For 9 crystals that contain zirconium, formation energy and volume per atom were calculated with r2SCAN in VASP 6.6.1 and are given in the table.

| crystal | structure | formation energy (eV/atom) | volume per atom (Å³) |
|---|---|---|---|
| Zr2TaAlW4 | P4/mmm | 0.2094 | 17.44 |
| BaZrAl8 | C2/m | -0.1606 | 20.72 |
| La4Zr3O12 | R-3 | -3.8161 | 13.81 |
| RbKZrF6 | P-3m1 | -3.6839 | 16.41 |
| ZrNiSi | Pnma | -0.9417 | 14.85 |
| Zr3CN2 | C2/m | -1.7321 | 12.40 |
| ZrHfSi4 | C2/m | -0.6067 | 16.47 |
| ZrHf5N6 | P2/m | -1.9906 | 11.58 |
| Zr3Hf4TiO4 | Cm | -1.9218 | 15.15 |

The volume per atom ranged from 11.58 Å³ for ZrHf5N6 to 20.72 Å³ for BaZrAl8. A tendency showed between volume per atom and formation energy: the two mostly rose together. RbKZrF6 and Zr3CN2 did not fit the tendency. RbKZrF6 had the larger volume per atom, 16.41 Å³ against 12.40 Å³, and still the lower formation energy, -3.6839 eV/atom against -1.7321 eV/atom. Another exception was found for La4Zr3O12 and ZrHf5N6. The volume per atom of La4Zr3O12 was larger (13.81 Å³ against 11.58 Å³ for ZrHf5N6), but its formation energy of -3.8161 eV/atom was lower than the -1.9906 eV/atom of ZrHf5N6. Although RbKZrF6 and ZrHfSi4 were close in volume per atom (16.41 Å³, 16.47 Å³), their formation energy was not: -3.6839 eV/atom for RbKZrF6, -0.6067 eV/atom for ZrHfSi4.